Ionisation energy and minimum direct gap calculated for sheets that contain gallium

Calculations with PBE+D3(BJ), run in Quantum ESPRESSO, gave the ionisation energy and minimum direct gap of 8 sheets that contain gallium, which are listed in the table.

\begin{tabular}{lrrr}
\hline
crystal & form & ionisation energy (eV) & minimum direct gap (eV) \\
\hline
GaInSe2 & 4 layers & 5.467 & 0.8 \\
GaGeTe & 2 layers & 4.686 & 0.6 \\
LiGaCl4 & 3 layers & 7.773 & 3.3 \\
GaSe & turned 180°, Se over Ga & 5.507 & 1.6 \\
GaTeCl & 3 layers & 6.460 & 2.2 \\
GaCuBr4 & 3 layers & 5.182 & 0.3 \\
GaInSeS & parallel, Se over S & 5.838 & 1.2 \\
GaTe & turned 180°, Te over Te & 5.027 & 1.5 \\
\hline
\end{tabular}

The minimum direct gap ranged from 0.3 eV for GaCuBr4 to 3.3 eV for LiGaCl4, so these two crystals had the smallest and the largest minimum direct gap in the set. Crystals with a larger minimum direct gap mostly had a higher ionisation energy as well. Comparing GaTe with GaInSe2 went against the tendency: the minimum direct gap of GaTe was larger (1.5 eV against 0.8 eV), yet its ionisation energy was lower (5.027 eV against 5.467 eV).